Calculations with PBE in VASP 6.6.1 have now been completed for 6 crystals of three elements, and the table presents the resulting volume per atom and static permittivity.

```
crystal          volume per atom (Å³)  static relative permittivity
ScAl5N6 (R3)                    11.20                         10.08
MgSiN2 (I-42d)                  10.79                          9.01
ZrSnO4 (Cmmm)                   12.90                         20.99
CeHfO4 (P4/mmm)                 12.19                         53.79
MgSnO3 (R32)                    11.67                         11.16
SiGe3C4 (P-43m)                 11.76                         11.01
```

In general, the larger the volume per atom, the higher the static permittivity, with some exceptions. The comparison of ZrSnO4 with CeHfO4 runs against this tendency. Although the volume per atom of ZrSnO4 is larger, at 12.90 Å³ compared with 12.19 Å³, its static permittivity of 20.99 is lower than the 53.79 of CeHfO4. Taking separately the 3 crystals that contain oxygen, one obtains a mean volume per atom of 12.25 Å³. The other crystals give a mean of 11.25 Å³.